Overview of the minimum optical phonon frequency and refractive index of crystals of space group P3m1

Using Quantum ESPRESSO with PBEsol, I obtained the minimum optical phonon frequency and refractive index of 16 crystals of space group P3m1, listed in the table below.

| crystal | min. optical phonon at Γ (cm⁻¹) | long-wavelength refractive index |
|---|---|---|
| LaYO3 | 119 | 2.169 |
| AlB5N6 | 154 | 2.201 |
| CaMgTe2 | 27 | 2.245 |
| MgZnCdS3 | 42 | 2.335 |
| GaBN2 | 259 | 2.338 |
| Ga3AlN4 | 106 | 2.341 |
| Mg2Zn2Se3S | 39 | 2.397 |
| Zn3BeS4 | 59 | 2.418 |
| Ca2SbI | 51 | 2.433 |
| ScAlN2 | 209 | 2.434 |
| Sc2AlInN4 | 85 | 2.536 |
| Zn3SeS2 | 37 | 2.562 |
| Zn3Se2S | 48 | 2.647 |
| YScN2 | 225 | 2.679 |
| B2AsP | 169 | 3.082 |
| AlGa3P4 | 63 | 3.150 |

Of the crystals in the table, AlGa3P4 has the highest refractive index (3.150) and LaYO3 the lowest (2.169). Within this set, the refractive index and the minimum optical phonon frequency vary without any evident connection. Although their refractive indices are almost equal, at 2.433 for Ca2SbI and 2.434 for ScAlN2, the minimum optical phonon frequency differs clearly: 51 cm⁻¹ against 209 cm⁻¹.

Calculations of this kind cannot tell whether every crystal listed here can be synthesised, and some are known only as computed structures.